## Crystals of space group Pm-3m that contain oxygen compared by Debye temperature, formation energy, lattice parameter a and elastic constant C11

All values in the table are calculated. They cover the Debye temperature, formation energy, lattice parameter a and elastic constant C11 of 13 crystals of space group Pm-3m that contain oxygen and come from MACE-MPA-0 runs in MACE 0.3.16.

```
crystal,elastic Debye temperature (K),formation energy (eV/atom),a (Å),C11 (GPa)
Mg3CuO4,738.98,-2.29,4.249,268.70
Sc3GaO,494.56,-1.58,4.375,183.89
Mg3CdO4,607.53,-2.29,4.442,224.91
Sc3InO,442.53,-1.54,4.478,153.54
Hf4O,256.10,-1.11,4.478,182.32
Y3AlO,395.10,-1.43,4.759,140.63
Yb3SnO,275.61,-1.84,4.791,130.77
Y3InO,328.29,-1.50,4.823,126.95
Ca3ZnO,352.63,-1.28,4.850,66.05
Ca3SnO,401.95,-1.69,4.870,105.73
La3InO,257.87,-1.50,5.064,120.51
Sr3SnO,301.27,-1.57,5.161,87.50
Sr3ZnO,256.62,-1.14,5.186,53.71
```

The highest elastic constant C11 belongs to Mg3CuO4 (268.70 GPa), the lowest elastic constant C11 to Sr3ZnO (53.71 GPa). The lattice parameter a generally runs against the elastic constant C11: where one is higher, the other is usually smaller.

Not every pair fits. La3InO has an elastic constant C11 of 120.51 GPa and Ca3ZnO one of 66.05 GPa, yet the lattice parameter a of La3InO (5.064 Å) is larger than that of Ca3ZnO (4.850 Å). Down the group the elastic constant C11 drops steadily: Sc3InO 153.54 GPa, Y3InO 126.95 GPa, La3InO 120.51 GPa.